Crystals of space group R3m that contain bismuth: elastic constant C33, mean nearest-neighbour distance, elastic constant C12 and longitudinal speed of sound

This table covers 10 crystals of space group R3m that contain bismuth. For each, it gives the elastic constant C33, mean nearest-neighbour distance, elastic constant C12 and longitudinal speed of sound, calculated with PET-MAD-S 1.6 in UPET.

```
crystal,C33 (GPa),mean nearest-neighbour distance (Å),C12 (GPa),longitudinal speed of sound (km/s)
BaHfBiP,113,2.903,18.8,3.6
NaBiTeSe,45,3.040,20.1,3.1
SrHfBiSb,83,3.052,22.9,3.4
NaBiSeS,57,2.900,23.9,3.6
ZnSnBi2,60,2.791,27.5,2.9
InBBiAs,143,2.293,33.0,3.9
AlInBiP,107,2.596,34.9,3.8
ZnSiBi2,70,2.687,36.4,3.2
HgSnBi2,50,2.895,38.4,2.5
Y2PdPtBi2,147,2.884,67.0,3.8
```

The highest elastic constant C33 in the table belongs to Y2PdPtBi2 (147 GPa). The lowest elastic constant C33 belongs to NaBiTeSe (45 GPa). In most cases, a higher longitudinal speed of sound goes with a higher elastic constant C33. An exception is NaBiSeS. Its longitudinal speed of sound of 3.6 km/s is higher than the 3.2 km/s of ZnSiBi2. Its elastic constant C33 of 57 GPa is lower than the 70 GPa of ZnSiBi2. These calculations do not show whether all of these crystals can be made. Some exist only on paper.